Formation energy, volume per atom and density of crystals of space group P4mm that contain tin

The table below lists the formation energy, volume per atom and density of 11 crystals of space group P4mm that contain tin, all calculated with PBEsol in VASP 6.6.1.

| crystal | formation energy (eV/atom) | volume per atom (Å³) | density (g/cm³) |
|---|---|---|---|
| LiSnH3 | 0.181 | 17.86 | 2.39 |
| LiSnS3 | -0.314 | 23.66 | 3.11 |
| CaSc2Sn2 | -0.286 | 33.99 | 3.59 |
| NaLaTiSnO6 | -2.674 | 12.41 | 5.68 |
| Sr2ZrSnO6 | -2.845 | 13.78 | 5.80 |
| EuSnCl2O2 | -1.981 | 17.11 | 6.04 |
| BaSrTiSnO6 | -2.774 | 13.01 | 6.22 |
| SrTiSnPbO6 | -2.363 | 12.81 | 7.22 |
| BeSn2Pb2Te5 | -0.007 | 29.07 | 7.42 |
| Ni3Ag3Sn2 | -0.053 | 15.23 | 10.05 |
| CuAu2Sn | -0.047 | 17.33 | 13.81 |

- Of the crystals listed, CaSc2Sn2 has the largest volume per atom, 33.99 Å³, and NaLaTiSnO6 the smallest, 12.41 Å³.
- The formation energy and the volume per atom go roughly hand in hand: a higher formation energy usually comes with a larger volume per atom.
- An exception is found in LiSnH3 and CaSc2Sn2, where the crystal with the higher formation energy, LiSnH3 (0.181 eV/atom against -0.286 eV/atom), has the smaller volume per atom, 17.86 Å³ against 33.99 Å³.
- If we separate the 5 crystals that contain oxygen from the others, their mean volume per atom is 13.82 Å³ against 22.86 Å³.